# Table of mean nearest-neighbour distance, minimum optical phonon frequency, density and maximum zone-centre phonon frequency without LO shift for crystals of three elements

Calculated values of mean nearest-neighbour distance, minimum optical phonon frequency, density and maximum zone-centre phonon frequency without LO shift for 13 crystals of three elements follow. Method: PET-MAD-S 1.6, program: UPET 0.3.1.

| crystal | mean nearest-neighbour distance (Å) | min. optical phonon at Γ (cm⁻¹) | density (g/cm³) | max. phonon at Γ, no LO shift (cm⁻¹) |
|---|---|---|---|---|
| ScAuPb2 (Heusler) | 3.158 | 35 | 11.237 | 104.9 |
| WMo3N4 (C2/m) | 2.157 | −189 | 10.957 | 628.7 |
| TlCdAg2 (Pmm2) | 2.971 | 45 | 10.744 | 134.8 |
| LaAu2Si2 (I4/mmm) | 2.635 | 49 | 10.040 | 477.0 |
| InAu3Sn4 (P-3m1) | 2.853 | 15 | 9.973 | 149.0 |
| Pb3TeS2 (P-3m1) | 3.047 | 35 | 7.659 | 211.0 |
| AlRuN2 (R-3m) | 2.048 | 150 | 7.190 | 734.2 |
| TaNb2P3 (P3m1) | 2.428 | −64 | 6.477 | 456.2 |
| GeSn6C9 (R3m) | 1.861 | −198 | 6.099 | 1204.7 |
| AlB2Sb3 (P3m1) | 2.352 | 39 | 5.332 | 583.2 |
| KGaIn2 (F-43m) | 3.267 | 73 | 5.235 | 172.3 |
| Ti3CN2 (Cmmm) | 2.128 | 198 | 5.200 | 611.9 |
| PdSnH6 (R-3) | 1.717 | 154 | 4.194 | 1775.5 |

The mean nearest-neighbour distance ranges from 1.717 Å for PdSnH6 to 3.267 Å for KGaIn2. Where the mean nearest-neighbour distance is larger, the maximum zone-centre phonon frequency without LO shift is usually lower. Counterexample: Pb3TeS2, mean nearest-neighbour distance 3.047 Å, maximum zone-centre phonon frequency without LO shift 211.0 cm⁻¹, against InAu3Sn4, mean nearest-neighbour distance 2.853 Å, maximum zone-centre phonon frequency without LO shift 149.0 cm⁻¹. The mean nearest-neighbour distance is larger for Pb3TeS2, the maximum zone-centre phonon frequency without LO shift higher. Phonon table: negative frequencies stand for imaginary ones. Where they appear, the structure is not stable in this arrangement.